I ran PBEsol calculations in GPAW for 6 crystals of space group Pm, and the table gives the resulting lattice parameter b, Fermi velocity and lattice parameter c.

```
crystal   b (Å)  mean Fermi velocity (×10⁵ m/s)  c (Å)
Pb3Sb    5.7188                             8.8  6.259
Nb2CoCu  4.3628                             2.8  4.746
ScZrCu2  4.2834                             2.0  4.902
Ti2CoCu  4.2233                             2.3  4.496
Zr2CoCu  4.0539                             2.3  5.190
ZrNbNi2  3.9617                             1.9  5.066
```

The highest Fermi velocity in the table belongs to Pb3Sb (8.8 ×10⁵ m/s), and the lowest to ZrNbNi2 (1.9 ×10⁵ m/s). The lattice parameter b and the Fermi velocity broadly rise together. Crystals with a larger lattice parameter b mostly also have a higher Fermi velocity. One departure from the trend: ScZrCu2 has a larger lattice parameter b than Zr2CoCu (4.2834 Å versus 4.0539 Å), while its Fermi velocity is lower (2.0 ×10⁵ m/s versus 2.3 ×10⁵ m/s). For the 3 crystals that contain zirconium, the Fermi velocity averages 2.1 ×10⁵ m/s. The remaining crystals average 4.6 ×10⁵ m/s.